### Computed net spin moment per atom and Fermi velocity, crystals with the Heusler structure that contain tin

Calculated net spin moment per atom and Fermi velocity for 10 crystals with the Heusler structure that contain tin are tabulated here. Method: WC, program: FLEUR MaX-R8.1. Before these runs, all structures were relaxed using PBEsol.

```
crystal  net moment per atom (μB)  mean Fermi velocity (×10⁵ m/s)
MnCoSn2                      0.67                           2.170
VFe2Sn                       0.22                           1.421
VNi2Sn                       0.16                           1.995
VCo2Sn                       0.73                           1.521
NiRh2Sn                      0.24                           1.858
VMn2Sn                       0.24                           2.271
VRh2Sn                       0.59                           1.746
CoRu2Sn                      0.66                           2.007
Ni2ReSn                      0.31                           2.212
ZrCo2Sn                      0.50                           3.762
```

The net spin moment per atom ranges from 0.16 μB for VNi2Sn to 0.73 μB for VCo2Sn. No clear link between the net spin moment per atom and the Fermi velocity is visible here. Averaged over the 4 crystals that contain cobalt, the net spin moment per atom is 0.64 μB, against 0.29 μB for the remaining ones.